### Distance to the site's neighbours and change in volume per atom across silicon-doped crystals

Table of distance to the site's neighbours and change in volume per atom for 14 silicon-doped crystals. The calculations were done in UPET with PET-OMat-S.

```
crystal	crystal structure	defect	mean distance to neighbours (Å)	change in volume (%)
SrLiSb	Pnma	Si-doped, cell of 24 atoms	3.1710	-1.611
Li9Al4	C2/m	Si-doped, cell of 26 atoms	2.9000	-2.087
Nb3Al	Pm-3n	Si-doped, cell of 32 atoms	2.8707	-0.578
Al2InAs3	P3m1	Si-doped, cell of 24 atoms	2.4716	-0.039
Na4HgP2	R-3m	Si-doped, cell of 28 atoms	2.4484	1.289
ScAlN2	P3m1	Si-doped, cell of 36 atoms	2.4331	4.346
GaAs	wurtzite	Si-doped, cell of 36 atoms	2.4281	-0.076
Ge	P6_3/mmc	Si-doped, −2% biaxial strain in the (0001) plane, cell of 36 atoms	2.4195	-0.225
ZnS	zinc blende	Si-doped, cell of 32 atoms	2.4161	1.299
Ga4As3P	P-43m	Si-doped, cell of 32 atoms	2.3949	-0.271
Al4NiCu	P3m1	Si-doped, cell of 24 atoms	2.3531	-0.511
GaInP2	R3m	Si-doped, cell of 28 atoms	2.2877	-2.611
V3Ga3N8	Pm	Si-doped, cell of 28 atoms	1.8723	1.473
GaN	wurtzite	Si-doped, cell of 36 atoms	1.7983	-1.160
```

Sorting by distance to the site's neighbours leaves the change in volume per atom column without any clear trend. For Si-doped ScAlN2 and Si-doped Ga4As3P the distance to the site's neighbours is close, 2.4331 Å against 2.3949 Å. The change in volume per atom is not: 4.346 % against -0.271 %.